For 9 crystals that contain silicon, the density, volume per atom and maximum zone-centre phonon frequency without LO shift were computed with PBEsol using GPAW, and the results are collected in the following table. No calculation is involved in the mean atomic mass, which is determined by the formula.

```
crystal   structure  density (g/cm³)  volume per atom (Å³)  max. phonon at Γ, no LO shift (cm⁻¹)  mean atomic mass (u)
ZnSiBi2      P4/mmm              9.2                  23.1                                129.72                 127.9
CdSiBi2       I-42d              7.1                  32.9                                297.67                 139.6
HfSiTe       P4/nmm              8.9                  20.9                                322.15                 111.4
LaPd2Si3     P6/mmm              7.1                  17.0                                358.13                  72.7
W6Si2Ge       P-62m             15.4                  14.7                                382.81                 136.9
MoSi2        I4/mmm              6.3                  13.3                                437.02                  50.7
Si3Sn         P-4m2              3.6                  23.2                                454.81                  50.7
ScIrSi3        I4mm              6.6                  16.1                                461.81                  64.3
SiTeH2       P4/mmm              4.2                  15.4                               1310.00                  39.4
```

The mean atomic masses roughly run against the maximum zone-centre phonon frequencies without LO shift, with the lower mean atomic masses found mostly among the crystals of higher maximum zone-centre phonon frequency without LO shift. Compare W6Si2Ge and HfSiTe: the maximum zone-centre phonon frequency without LO shift is higher for W6Si2Ge (382.81 cm⁻¹ against 322.15 cm⁻¹), whereas the mean atomic mass of W6Si2Ge is higher (136.9 u against 111.4 u). This does not follow the tendency.